For 6 point defects in crystals that contain nitrogen, the change in volume per atom, distance to the site's neighbours and maximum gap near the Fermi level were calculated with r2SCAN using VASP, and the results are given below.

```
crystal  crystal structure                      defect  change in volume (%)  mean distance to neighbours (Å)  max. gap near the Fermi level (eV)
P3N5                  Imm2                    8.33% Si                   1.0                            1.695                                3.23
GaAl3N4                 Pm  Si-doped, cell of 32 atoms                   0.3                            1.785                                4.00
GaAlN2                P3m1                     12.5% C                   1.3                            2.003                                0.98
Al2PN                   Cm                    16.7% Zn                  -0.1                            2.006                                1.64
YSc4N5                R-3m   O-doped, cell of 30 atoms                  -0.4                            2.361                                0.51
Sc3AlN4               R-3m                    16.7% Cd                   2.5                            2.396                                0.85
```

A larger maximum gap near the Fermi level is, as a rule, accompanied by a smaller distance to the site's neighbours. The tendency does not hold for Si-doped GaAl3N4 and P3N5 with 8.33% Si. Although the maximum gap near the Fermi level of Si-doped GaAl3N4, 4.00 eV, is larger than that of P3N5 with 8.33% Si, 3.23 eV, its distance to the site's neighbours of 1.785 Å is larger than the 1.695 Å of P3N5 with 8.33% Si.